Fermi velocity, density of states near the Fermi level, lattice parameter a and density, crystals of the WC type

The table lists Fermi velocity, density of states near the Fermi level, lattice parameter a and density for 11 crystals of the WC type. All values are calculated with WC in SIESTA.

\begin{tabular}{lrrrr}
\hline
crystal & mean Fermi velocity (×10⁵ m/s) & DOS within 0.2 eV of the Fermi level (states/eV per atom) & a (Å) & density (g/cm³) \\
\hline
SiC & 10.96 & 0.28 & 2.869 & 3.64 \\
LiPd & 7.61 & 0.31 & 2.746 & 6.95 \\
MoP & 6.25 & 0.39 & 3.222 & 7.36 \\
CuPt & 7.73 & 0.40 & 2.693 & 15.85 \\
TaAl & 5.95 & 0.48 & 2.911 & 10.21 \\
WN & 7.25 & 0.50 & 2.856 & 16.11 \\
VC & 2.77 & 0.73 & 2.818 & 5.71 \\
FeNi & 3.43 & 0.82 & 2.478 & 8.77 \\
NiMo & 4.39 & 0.97 & 2.669 & 9.79 \\
CoCu & 3.14 & 1.03 & 2.460 & 9.29 \\
MnCo & 3.17 & 1.29 & 2.442 & 9.37 \\
\hline
\end{tabular}

MoP has the largest lattice parameter a (3.222 Å), and MnCo has the smallest lattice parameter a (2.442 Å). Where lattice parameter a is larger, density of states near the Fermi level is mostly lower.

For TaAl the lattice parameter a is larger than for LiPd (2.911 Å, 2.746 Å), but the density of states near the Fermi level is higher (0.48 states/eV per atom, 0.31 states/eV per atom). For CuPt and NiMo, lattice parameter a is nearly equal at 2.693 Å and 2.669 Å, yet density of states near the Fermi level is 0.40 states/eV per atom and 0.97 states/eV per atom.